### Density of states near the Fermi level and mean nearest-neighbour distance of single layers, calculated values

Calculated values of the density of states near the Fermi level and mean nearest-neighbour distance are reported here for 11 single layers. All calculations used rev-vdW-DF2 as implemented in CP2K 2026.2.

| crystal | DOS within 0.2 eV of the Fermi level (states/eV per atom) | mean nearest-neighbour distance (Å) |
|---|---|---|
| W2Te3S | 0.25 | 2.5795 |
| ZrSnTe2Se2 | 0.30 | 2.7824 |
| Cd2TeSe | 0.21 | 2.8439 |
| BaSiCS | 0.25 | 2.1157 |
| MoSnS4 | 0.36 | 2.4555 |
| HfSnTe2Se2 | 0.29 | 2.7679 |
| ReMoS4 | 0.52 | 2.3940 |
| ZrSnTe2S2 | 0.29 | 2.6917 |
| PtMoTe3Se | 0.84 | 2.6637 |
| TiSeS | 0.23 | 2.4663 |
| MgC12 | 0.07 | 1.6089 |

For these crystals, mean nearest-neighbour distance and density of states near the Fermi level vary largely independently of one another. The highest density of states near the Fermi level in the table belongs to PtMoTe3Se (0.84 states/eV per atom). The lowest belongs to MgC12 (0.07 states/eV per atom). A close agreement in mean nearest-neighbour distance between ZrSnTe2S2 (2.6917 Å) and PtMoTe3Se (2.6637 Å) is not reflected in their density of states near the Fermi level, which is 0.29 states/eV per atom for ZrSnTe2S2 and 0.84 states/eV per atom for PtMoTe3Se. The 3 crystals that contain molybdenum have a mean density of states near the Fermi level of 0.57 states/eV per atom, compared with 0.24 states/eV per atom for the rest.